Computed change in volume per atom and distance to the site's neighbours of point defects in crystals that contain iron

What follows is a table of 19 point defects in crystals that contain iron with their change in volume per atom and distance to the site's neighbours. None of the values is measured. All were calculated at the PET-OMat-S level using UPET.

| crystal | crystal structure | defect | change in volume (%) | mean distance to neighbours (Å) |
|---|---|---|---|---|
| Na2FeO4 | Cmcm | 8.33% Mg | -3.99 | 2.1290 |
| Fe2Ni2CuAu | Pm | 25% Zn | -1.80 | 2.6106 |
| FeNi6 | R-3m | 16.7% Mn | -1.28 | 2.4655 |
| La3FeO6 | R3 | 16.7% N | 0.04 | 1.8349 |
| AlInFe2Co4 | R-3m | 12.5% Cr | 0.13 | 2.6967 |
| Fe3Co5Pd2 | P3m1 | 16.7% Cu | 0.45 | 2.6104 |
| Fe2Ni9Pt | P4/mmm | 5.56% Cu | 0.46 | 2.5243 |
| HfFe2 | cubic Laves | 12.5% Zr | 0.48 | 2.9255 |
| FeCo | CsCl type | Zn-doped, cell of 32 atoms | 0.58 | 2.5002 |
| LaFeSi | P4/nmm | Cr-doped, cell of 24 atoms | 0.70 | 2.4167 |
| Fe3N | P6_322 | 16.7% B | 0.81 | 1.9759 |
| Fe2Co2Ni3Pt | P4mm | Ga-doped, cell of 32 atoms | 0.90 | 2.5872 |
| FeNi3 | Cu3Au type | Ge-doped, cell of 32 atoms | 0.92 | 2.5329 |
| Fe9Co7 | Pm-3m | 5.56% Ru | 1.14 | 2.5127 |
| Fe3Co2Pt | P4/mmm | 12.5% Ru | 1.51 | 2.5994 |
| FeCu2SnS4 | Fmm2 | Ag-doped, cell of 32 atoms | 1.86 | 2.5038 |
| Fe | bcc | 3.12% Ta | 2.03 | 2.5276 |
| AlFeCo2 | P4/mmm | 25% Mo | 2.65 | 2.5046 |
| FeCo2Ni | P4/mmm | 25% Au | 4.37 | 2.5930 |

Between the distance to the site's neighbours and the change in volume per atom there is no clear relation in this table. No crystal in the table exceeds HfFe2 with 12.5% Zr in distance to the site's neighbours, which reaches 2.9255 Å there, and none falls below La3FeO6 with 16.7% N, at 1.8349 Å.